Each of the 10 crystals of the CsCl type in the table has its longitudinal speed of sound and Debye temperature from a calculation with EAM, run in LAMMPS.

```
crystal	longitudinal speed of sound (km/s)	elastic Debye temperature (K)
AlCo	6.8	600
AlNi	6.3	487
TiMo	6.3	448
FeCo	5.8	425
WMo	5.7	405
AgMo	5.6	363
TiNi	5.5	363
TaMo	4.9	328
ZrCu	4.5	299
TaFe	4.1	259
```

The longitudinal speed of sound ranges from 4.1 km/s for TaFe to 6.8 km/s for AlCo. Crystals with a higher longitudinal speed of sound mostly have a higher Debye temperature as well.